**Crystals that contain magnesium: band gaps**

Listed are 11 crystals that contain magnesium with their band gaps, as calculated with BLYP in SIESTA. Structural relaxation preceded the calculations and was done with PBE. The column for mean atomic mass reflects the formula alone, not the calculations.

| crystal | structure | mean atomic mass (u) | band gap (eV) |
|---|---|---|---|
| MgZn4Se4S | R3m | 63.4 | 1.494 |
| Mg3PbS4 | R3m | 51.0 | 1.597 |
| Ba4MgZr5O15 | Cmmm | 50.8 | 2.883 |
| NaMg2Ta3O10 | P4/mmm | 48.4 | 1.332 |
| MgZn5O6 | P3m1 | 37.3 | 1.283 |
| BaMgTi2O6 | Pmm2 | 35.3 | 2.593 |
| SrMgVO4 | I4mm | 32.4 | 0.000 |
| MgMnO2 | C2/m | 27.8 | 1.220 |
| MgAlGaO4 | R3m | 26.4 | 2.835 |
| MgV2O6 | C2/m | 24.7 | 2.422 |
| Mg7GeN6 | Ibam | 23.3 | 1.640 |

Of the crystals listed, Ba4MgZr5O15 has the largest band gap (2.883 eV) and SrMgVO4 the smallest band gap (0.000 eV). Across the table, band gap does not follow mean atomic mass in any evident way. The mean atomic mass of Mg3PbS4 (51.0 u) is close to that of Ba4MgZr5O15 (50.8 u), while the band gap is 1.597 eV and 2.883 eV respectively.